Calculated surface energy and mean nearest-neighbour distance of films with (10-11) faces

For this report I calculated the surface energy and mean nearest-neighbour distance of 12 films with (10-11) faces with MACE-MPA-0, using MACE 0.3.16, and the results are collected in the table.

```
crystal,crystal structure,film,surface energy (J/m²),mean nearest-neighbour distance (Å)
GeSb2Te4(10-11),R-3m,7.5 Å,0.16,2.842
Rb2CO3(10-11),P6_3/mcm,6.1 Å,0.27,1.775
PtAs2(10-11),P-3m1,7.8 Å,0.38,2.494
LiNbO3(10-11),R-3,17.3 Å,0.67,1.935
Y2TeO6(10-11),R-3,9.8 Å,0.76,1.987
MgGeO3(10-11),R-3,16.4 Å,1.52,1.888
Cu4Pt(10-11),R-3m,9.1 Å,1.54,2.519
Ti3O2(10-11),R-3c,4.2 Å,1.61,1.970
NiCu4(10-11),R-3m,6.5 Å,1.64,2.478
Sc2O3(10-11),R-3c,8.8 Å,1.66,2.005
Lu2O3(10-11),P-3m1,10.9 Å,1.67,2.103
Re(10-11),P6_3/mmc,8.7 Å,3.10,2.648
```

Comparing the surface energy with the mean nearest-neighbour distance, I did not see a consistent pattern in these crystals. Although the surface energy of MgGeO3(10-11) (1.52 J/m²) hardly differs from that of Cu4Pt(10-11) (1.54 J/m²), the mean nearest-neighbour distance is 1.888 Å in one case and 2.519 Å in the other. The mean nearest-neighbour distance ranges from 1.775 Å for Rb2CO3(10-11) to 2.842 Å for GeSb2Te4(10-11).